## Reading a table of crystals of space group Fm-3m: volume per atom and formation energy

Here 14 crystals of space group Fm-3m are set out with their volume per atom and formation energy. None of these figures is measured: each was computed with PET-OMAD-S in UPET.

| crystal | volume per atom (Å³) | formation energy (eV/atom) |
|---|---|---|
| Pt7Sb | 15.6 | −0.1013 |
| K2AuBiI6 | 41.3 | −0.8267 |
| TiTaRh6 | 13.9 | −0.6417 |
| Rb2TlSbCl6 | 34.7 | −1.3462 |
| Cs3Rb | 98.8 | −0.0062 |
| K2CuBiI6 | 39.1 | −0.8627 |
| K2AgBiI6 | 41.9 | −0.8944 |
| In3Au | 22.8 | 0.0006 |
| WPb3S6 | 25.2 | −0.0823 |
| Cs2SnCl6 | 30.8 | −1.5894 |
| Tl2SnCl6 | 26.8 | −1.0445 |
| Zn3Au | 14.6 | −0.1203 |
| Sr3Li | 44.9 | 0.0893 |
| Ta3V | 16.6 | 0.0441 |

The largest volume per atom in the table belongs to Cs3Rb, at 98.8 Å³, and the smallest to TiTaRh6, at 13.9 Å³. The volume per atom does not follow the formation energy in any obvious way here. In K2CuBiI6 39.1 Å³, K2AgBiI6 41.9 Å³, K2AuBiI6 41.3 Å³ the volume per atom does not move in one direction all the way down the group. Calculations of this sort leave open whether all of these crystals can be made. Some of them exist only on paper.